Computed outward shift of the neighbours and maximum shift of a host atom for a set of point defects in crystals that contain indium

Listed below are 15 point defects in crystals that contain indium and their outward shift of the neighbours and maximum shift of a host atom, each computed in the unnamed plane-wave code with r2SCAN.

```json
[
  {"crystal": "Ga2In3As5", "crystal structure": "R3m", "defect": "Ga vacancy (site 1 of 2), cell of 39 atoms", "mean outward shift of neighbours (Å)": -0.166, "max. shift of a host atom (Å)": 0.5},
  {"crystal": "MgIn7", "crystal structure": "Fm-3m", "defect": "Mg-on-In antisite (next to 12 In), cell of 32 atoms", "mean outward shift of neighbours (Å)": -0.039, "max. shift of a host atom (Å)": 0.0},
  {"crystal": "In4SbP3", "crystal structure": "P3m1", "defect": "Sb-on-In antisite (site 3 of 4), cell of 32 atoms", "mean outward shift of neighbours (Å)": 0.095, "max. shift of a host atom (Å)": 0.1},
  {"crystal": "NaSrIn3P4", "crystal structure": "P-43m", "defect": "P-on-In antisite, cell of 36 atoms", "mean outward shift of neighbours (Å)": -0.194, "max. shift of a host atom (Å)": 0.2},
  {"crystal": "Ga3InCu4O8", "crystal structure": "P2/m", "defect": "In-on-Ga antisite (site 2 of 3), cell of 32 atoms", "mean outward shift of neighbours (Å)": 0.127, "max. shift of a host atom (Å)": 0.1},
  {"crystal": "InCuSiSe4", "crystal structure": "I-4", "defect": "Cu-on-In antisite, cell of 35 atoms", "mean outward shift of neighbours (Å)": -0.203, "max. shift of a host atom (Å)": 0.2},
  {"crystal": "InCu3O2", "crystal structure": "R-3m", "defect": "In vacancy, cell of 23 atoms", "mean outward shift of neighbours (Å)": -0.066, "max. shift of a host atom (Å)": 0.1},
  {"crystal": "AlGa3InP5", "crystal structure": "R3m", "defect": "In-on-P antisite (site 3 of 5), cell of 40 atoms", "mean outward shift of neighbours (Å)": 0.212, "max. shift of a host atom (Å)": 0.2},
  {"crystal": "AlIn2N3", "crystal structure": "P3m1", "defect": "N vacancy (site 2 of 6), cell of 47 atoms", "mean outward shift of neighbours (Å)": 0.060, "max. shift of a host atom (Å)": 0.3},
  {"crystal": "Sc2GaInO6", "crystal structure": "Cm", "defect": "Ga-on-Sc antisite (site 2 of 2), cell of 30 atoms", "mean outward shift of neighbours (Å)": -0.035, "max. shift of a host atom (Å)": 0.3},
  {"crystal": "Al5In3N8", "crystal structure": "Pm", "defect": "N vacancy (site 6 of 8), cell of 31 atoms", "mean outward shift of neighbours (Å)": 0.032, "max. shift of a host atom (Å)": 0.4},
  {"crystal": "InAg3", "crystal structure": "Cu3Au type", "defect": "Ag-on-In antisite, cell of 32 atoms", "mean outward shift of neighbours (Å)": -0.021, "max. shift of a host atom (Å)": 0.0},
  {"crystal": "AlGa3In3Sb7", "crystal structure": "R3m", "defect": "Ga-on-Sb antisite (site 6 of 7), cell of 42 atoms", "mean outward shift of neighbours (Å)": -0.164, "max. shift of a host atom (Å)": 0.2},
  {"crystal": "ScAl2InN4", "crystal structure": "P3m1", "defect": "Sc-on-Al antisite (site 2 of 2), cell of 32 atoms", "mean outward shift of neighbours (Å)": 0.123, "max. shift of a host atom (Å)": 0.1},
  {"crystal": "In4Te3", "crystal structure": "R-3m", "defect": "In vacancy (next to 3 In and 3 Te), cell of 27 atoms", "mean outward shift of neighbours (Å)": 0.073, "max. shift of a host atom (Å)": 0.2}
]
```

The maximum shifts of a host atom and outward shifts of the neighbours in the table show no consistent connection. Of the crystals listed, the In-on-P antisite in AlGa3InP5 has the largest outward shift of the neighbours, 0.212 Å, and the Cu-on-In antisite in InCuSiSe4 has the smallest outward shift of the neighbours, -0.203 Å.